For 9 crystals of space group I-4, the Poisson's ratio, longitudinal speed of sound and band gap were calculated with PBEsol using the unnamed code, and the results are given below.

```
crystal      Poisson's ratio  longitudinal speed of sound (km/s)  band gap (eV)
BeSO4                 0.1142                               5.576          6.999
YScV2O8               0.3456                               7.168          2.472
SiGe5N8               0.2770                               7.976          2.209
MgZnGaAgS4            0.3502                               5.062          1.778
MgCdSi2As4            0.3015                               4.895          1.113
Be2GeSnAs4            0.2271                               5.122          0.555
SrCdSn2P4             0.4041                               3.743          0.329
GaCuHg2S4             0.3488                               4.038          0.000
LiCuHgPbTe4           0.3560                               2.749          0.000
```

As a tendency, the longitudinal speed of sound was higher for crystals with a larger band gap. One exception was BeSO4: its band gap was larger than that of SiGe5N8 (6.999 eV against 2.209 eV), yet its longitudinal speed of sound was lower (5.576 km/s against 7.976 km/s).